For 13 crystals that contain selenium, longitudinal speed of sound and mean nearest-neighbour distance were computed with PBE+D3(BJ), using CP2K 2026.2, and are collected below.

\begin{tabular}{lrrr}
\hline
crystal & structure & longitudinal speed of sound (km/s) & mean nearest-neighbour distance (Å) \\
\hline
CdSe & NiAs type & 3.577 & 2.848 \\
CdSe & rock salt & 4.013 & 2.834 \\
Cd4Te3Se & P-43m & 3.199 & 2.743 \\
LiAgSe & half-Heusler & 3.707 & 2.658 \\
Cd4TeSe2S & P3m1 & 3.382 & 2.644 \\
MgAlSe2I & P2/m & 3.724 & 2.616 \\
Cd4TeSeS2 & Pm & 3.594 & 2.589 \\
Cd2HgSeS2 & P3m1 & 3.519 & 2.574 \\
Cd3SeS2 & I-4m2 & 3.887 & 2.567 \\
Bi2SeO2 & I4/mmm & 3.728 & 2.538 \\
ZnCd2SeS2 & P3m1 & 4.036 & 2.461 \\
ZnSe & wurtzite & 4.337 & 2.457 \\
Zn3SeS2 & I-4m2 & 4.976 & 2.360 \\
\hline
\end{tabular}

- At the top of the range sits Zn3SeS2, with a longitudinal speed of sound of 4.976 km/s. Cd4Te3Se is at the bottom with 3.199 km/s.
- On the whole, mean nearest-neighbour distance and longitudinal speed of sound move in opposite directions. Where the mean nearest-neighbour distance is larger, the longitudinal speed of sound is mostly lower.
- Not every pair follows the tendency. The mean nearest-neighbour distance of CdSe (rock salt) is larger than that of Cd2HgSeS2 (2.834 Å versus 2.574 Å), while its longitudinal speed of sound of 4.013 km/s is higher than the 3.519 km/s of Cd2HgSeS2.
- Mean longitudinal speed of sound: 4.450 km/s for the 3 crystals that contain zinc, 3.633 km/s for all others.